Using AM05 in SIESTA, we computed the formation energy and mean nearest-neighbour distance of 15 crystals that contain tin. The table summarizes these results.

| crystal | formation energy (eV/atom) | mean nearest-neighbour distance (Å) |
|---|---|---|
| Sr2TiSnO6 (P4/mmm) | −2.751 | 2.128 |
| LiCu3Sn2 (P-3m1) | 0.145 | 2.513 |
| Au3SnSb2 (Cmmm) | 0.097 | 2.819 |
| Si4Ge7Sn3 (R3m) | 0.080 | 2.476 |
| AgSn3 (P-3m1) | 0.074 | 3.066 |
| HfSnO4 (Pnc2) | −2.567 | 2.037 |
| CaIn2Sn (P4/mmm) | −0.402 | 3.252 |
| GeSn2Te3 (P-3m1) | −0.227 | 3.082 |
| VSnO4 (I4_1md) | −1.994 | 1.936 |
| KSnI2Br (P4/mmm) | −1.134 | 3.238 |
| CdCu2SnSe4 (I-42m) | −0.259 | 2.465 |
| V4Ge5Sn (I-4) | 0.193 | 2.416 |
| SiSn5Pb4 (R3m) | 0.201 | 2.838 |
| SiSn (Imm2) | 0.149 | 2.575 |
| ZnSnPb6Te5Se3 (Amm2) | −0.397 | 3.026 |

We find no clear trend between the formation energy and the mean nearest-neighbour distance. For the 3 crystals that contain oxygen, the formation energy averages −2.437 eV/atom. For the others, it averages −0.123 eV/atom. The formation energy spans from −2.751 eV/atom for Sr2TiSnO6 to 0.201 eV/atom for SiSn5Pb4.